# Overview of the calculated minimum direct gaps of crystals with the rock-salt structure

For 8 crystals with the rock-salt structure, the minimum direct gaps were calculated with revPBE using FLEUR, and the results are given in the table. The calculations were carried out on structures that had already been relaxed with PBE. The mean atomic mass listed in the table is obtained from the formula alone, not from the calculations.

```
crystal	minimum direct gap (eV)	mean atomic mass (u)
PbS	0.6	119.63
BaS	2.5	84.70
CaTe	2.7	83.84
CaSe	3.1	59.52
ZnO	2.0	40.69
CaS	3.3	36.07
CaO	4.1	28.04
MgO	4.6	20.15
```

The minimum direct gap is largest for MgO (4.6 eV) and smallest for PbS (0.6 eV). An inverse relation between mean atomic mass and minimum direct gap is seen: the crystals with a higher mean atomic mass mostly show a smaller minimum direct gap. Counter to the trend, CaTe shows a minimum direct gap of 2.7 eV, which is larger than the 2.0 eV found for ZnO, even though CaTe has the higher mean atomic mass (83.84 u against 40.69 u). For the remaining crystals the mean minimum direct gap is 3.3 eV, whereas for the 3 crystals that contain sulfur it is 2.1 eV.